### Defect formation energy and maximum shift of a host atom for point defects in crystals that contain selenium

Included here are 13 point defects in crystals that contain selenium, each with its defect formation energy and maximum shift of a host atom. The calculations were carried out in Quantum ESPRESSO 7.5 at the PBE+D3(BJ) level.

```
crystal,crystal structure,defect,defect formation energy (eV),max. shift of a host atom (Å)
InSe,P6_3/mmc,"In vacancy, +1.5% biaxial strain in the (0001) plane, cell of 31 atoms",2.6,1.4
GaIn3Te2Se2,P3m1,"In vacancy (site 3 of 3), cell of 31 atoms",1.8,1.3
In2SeS,R3m,"In vacancy (next to 1 In and 3 Se), cell of 27 atoms",2.5,1.2
In4Se3S,P3m1,"Se-on-In antisite (site 3 of 4), cell of 32 atoms",2.3,0.6
BiSeBr,Pnma,"H interstitial, cell of 25 atoms",1.2,0.5
Se,P3_221,"H interstitial, cell of 28 atoms",1.0,0.3
BiSe,P-3m1,"Bi vacancy (site 3 of 3), cell of 35 atoms",2.3,0.2
Al4Se3S,P3m1,"Cu interstitial, cell of 33 atoms",1.0,0.2
Bi5SbTe5Se,P3m1,"Te vacancy (site 1 of 5), cell of 35 atoms",1.7,0.2
Sb2Se3,R-3m,"Sb-on-Se antisite (6-fold site), cell of 35 atoms",2.0,0.1
GaIn3Se4,P3m1,"F interstitial, cell of 33 atoms",-2.5,0.1
BiSbTe2Se,R3m,"Sb-on-Se antisite, cell of 35 atoms",0.9,0.1
Bi4Se3,R-3m,"Se-on-Bi antisite (next to 3 Bi and 3 Se), cell of 28 atoms",-1.0,0.1
```

The 5 crystals that contain indium have a mean maximum shift of a host atom of 0.9 Å. For the remaining entries the mean is 0.2 Å. There is a broad tendency for a higher defect formation energy to go with a larger maximum shift of a host atom. The Sb-on-Se antisite in Sb2Se3 and the H interstitial in Se go against this tendency. The defect formation energy of the Sb-on-Se antisite in Sb2Se3 is higher (2.0 eV compared with 1.0 eV), but its maximum shift of a host atom, at 0.1 Å, is smaller than the 0.3 Å of the H interstitial in Se. The same holds for the Bi vacancy in BiSe compared with the H interstitial in BiSeBr: although the defect formation energy of the Bi vacancy in BiSe (2.3 eV) is higher than that of the H interstitial in BiSeBr (1.2 eV), the maximum shift of a host atom of the Bi vacancy in BiSe is smaller, at 0.2 Å against 0.5 Å.